# Table of density of states near the Fermi level and work function for films that contain germanium

This step of the workflow collects the density of states near the Fermi level and work function of 10 films that contain germanium, each calculated with r2SCAN using VASP. The crystal structures used here were relaxed beforehand with PBE.

```
crystal          crystal structure    film  DOS within 0.2 eV of the Fermi level (states/eV per atom)  work function (eV)
Pt2Ge(10-10)                 P-62m  11.9 Å                                                        0.3                 5.1
NiPdGe(010)                   Amm2  22.2 Å                                                        0.3                 4.7
GeSb2Se4(10-11)               R-3m   3.5 Å                                                        0.4                 4.9
MnGaGe(100)                 P4/nmm   9.9 Å                                                        0.5                 4.5
MoGe2(101)                  I4/mmm   9.3 Å                                                        0.5                 4.9
GeSb2Te4(10-11)               R-3m   7.5 Å                                                        0.6                 5.0
WSiGe(110)                    I4mm   7.0 Å                                                        0.6                 4.4
TaGe2(0001)                 P6_222   9.1 Å                                                        0.8                 4.4
Hf3Ge2(100)                 P4/mbm  10.8 Å                                                        0.8                 3.9
TiMoGe2(010)                 P-6m2   6.1 Å                                                        0.9                 3.8
```

At 5.1 eV, the work function of Pt2Ge(10-10) is the largest in this set, while TiMoGe2(010) has the smallest work function, 3.8 eV. The work function mostly runs against the density of states near the Fermi level, so that a higher density of states near the Fermi level tends to come with a smaller work function. One exception is GeSb2Te4(10-11) compared with NiPdGe(010): its density of states near the Fermi level is higher, 0.6 states/eV per atom against 0.3 states/eV per atom, but its work function of 5.0 eV is larger than the 4.7 eV of NiPdGe(010).